# Computed density, effective hole mass and mean nearest-neighbour distance for crystals of space group P4/mmm

The table below lists the density, effective hole mass and mean nearest-neighbour distance of 10 crystals of space group P4/mmm. All values were calculated with PBE in VASP.

\begin{tabular}{lrrr}
\hline
crystal & density (g/cm³) & hole mass (mₑ) & mean nearest-neighbour distance (Å) \\
\hline
Ti3SnPb2O9 & 7.3 & 0.5 & 2.1415 \\
Ba4Sn5PbO15 & 7.3 & 1.7 & 2.2568 \\
KYHf2O6 & 7.1 & 1.6 & 2.2011 \\
Ce3TiO8 & 6.6 & 1.1 & 2.2864 \\
BaCa2Sn3O9 & 5.7 & 1.5 & 2.2108 \\
LaYSc2O6 & 5.2 & 0.7 & 2.1824 \\
KYZr2O6 & 4.8 & 1.6 & 2.2174 \\
CaCdF4 & 4.5 & 2.1 & 2.3830 \\
KYTi2O6 & 4.5 & 1.4 & 2.0964 \\
KLiBr2 & 3.1 & 2.5 & 3.2724 \\
\hline
\end{tabular}

The largest effective hole mass in the table was found for KLiBr2 (2.5 mₑ), the smallest for Ti3SnPb2O9 (0.5 mₑ). On the whole, the mean nearest-neighbour distance increased with the effective hole mass, so that crystals with a larger effective hole mass mostly had a larger mean nearest-neighbour distance. An exception to this tendency was KYHf2O6: its effective hole mass was larger than that of Ce3TiO8 (1.6 mₑ against 1.1 mₑ), yet its mean nearest-neighbour distance was smaller (2.2011 Å against 2.2864 Å). Among the crystals in the table, 3 contain titanium. Their mean effective hole mass was 1.0 mₑ, while that of the others was 1.7 mₑ.

The calculations themselves did not show that all the crystals were attainable, and some were known only as theoretical structures.